### Reading a table of maximum shift of a host atom, outward shift of the neighbours and defect formation energy for point defects in crystals that contain hafnium

Each row of the table is one of 13 point defects in crystals that contain hafnium, and the columns give the maximum shift of a host atom, outward shift of the neighbours and defect formation energy. These values were obtained by calculation with MACE-MPA-0 in MACE 0.3.16.

| crystal | crystal structure | defect | max. shift of a host atom (Å) | mean outward shift of neighbours (Å) | defect formation energy (eV) |
|---|---|---|---|---|---|
| HfVH4 | R-3m | Hf-on-V antisite, cell of 24 atoms | 0.129 | 0.1 | -0.953 |
| HfZn2 | cubic Laves | Hf-on-Zn antisite, cell of 24 atoms | 0.096 | 0.1 | 1.332 |
| HfSn3S8 | R-3m | S vacancy (next to 3 Sn), cell of 23 atoms | 0.485 | 0.1 | 1.195 |
| ZrHf5N6 | C2/m | Hf vacancy (site 2 of 3), cell of 35 atoms | 0.115 | 0.1 | 2.106 |
| HfTi5N6 | P2/m | N vacancy (site 3 of 4), cell of 23 atoms | 0.080 | 0.1 | 2.702 |
| HfPtSi2 | Pmn2_1 | Pt-on-Si antisite (next to 4 Hf, 3 Pt and 3 Si), cell of 32 atoms | 0.317 | 0.1 | -1.357 |
| Zr2HfN3 | I4/mmm | N vacancy (next to 1 Hf and 5 Zr), cell of 29 atoms | 0.072 | 0.0 | 3.046 |
| ZrHfTiN3 | P3m1 | Hf-on-Ti antisite, cell of 24 atoms | 0.038 | 0.0 | -0.144 |
| ZrHf3O8 | I-42m | Zr-on-Hf antisite (site 2 of 2), cell of 24 atoms | 0.031 | 0.0 | 0.598 |
| Hf2Sn2SeS7 | Cm | Sn-on-Hf antisite, cell of 24 atoms | 0.094 | 0.0 | 3.365 |
| HfSiO4 | I4_1/amd | Si-on-Hf antisite, cell of 36 atoms | 0.344 | 0.0 | 7.226 |
| HfTi3CN3 | R3m | Ti-on-Hf antisite, cell of 32 atoms | 0.043 | 0.0 | 0.185 |
| Hf3Te3Se2S | – | Se-on-Te antisite (site 3 of 3), sheet, cell of 27 atoms | 0.047 | 0.0 | -0.681 |

It is worth checking whether defect formation energy and outward shift of the neighbours are related. In this table they show no clear connection. The highest defect formation energy belongs to the Si-on-Hf antisite in HfSiO4 (7.226 eV), the lowest to the Pt-on-Si antisite in HfPtSi2 (-1.357 eV).